Crystals that contain titanium: calculated formation energy and volume per atom

The table below collects the formation energy and volume per atom of 9 crystals that contain titanium, all of which were calculated at the PBEsol level with VASP.

| crystal | structure | formation energy (eV/atom) | volume per atom (Å³) |
|---|---|---|---|
| HfTi2SiC4 | P3m1 | −0.1595 | 12.8 |
| Ti3NiSi8 | Cmmm | −0.3392 | 15.3 |
| TiCr3Mo4N8 | P3m1 | −0.7795 | 9.1 |
| TiMo3N4 | P6_3/mmc | −0.9246 | 9.7 |
| BaTiS3 | P3m1 | −1.3921 | 22.9 |
| ZrTiVN3 | P3m1 | −1.6460 | 9.8 |
| TiTaPb2O6 | I4/m | −2.3053 | 12.6 |
| Hf3Ti3N4O6 | Cm | −2.6585 | 12.5 |
| Mg2TiO4 | I-42d | −2.9014 | 12.6 |

No consistent connection between the formation energy and the volume per atom emerges from these data. Those 4 crystals in the table that contain nitrogen show a mean volume per atom of 10.3 Å³, the rest one of 15.2 Å³. TiCr3Mo4N8 has the smallest volume per atom in the table, 9.1 Å³, whereas that of BaTiS3, 22.9 Å³, is the largest.

Calculations of this kind do not show whether all of these crystals can be made, and some of them exist only on paper.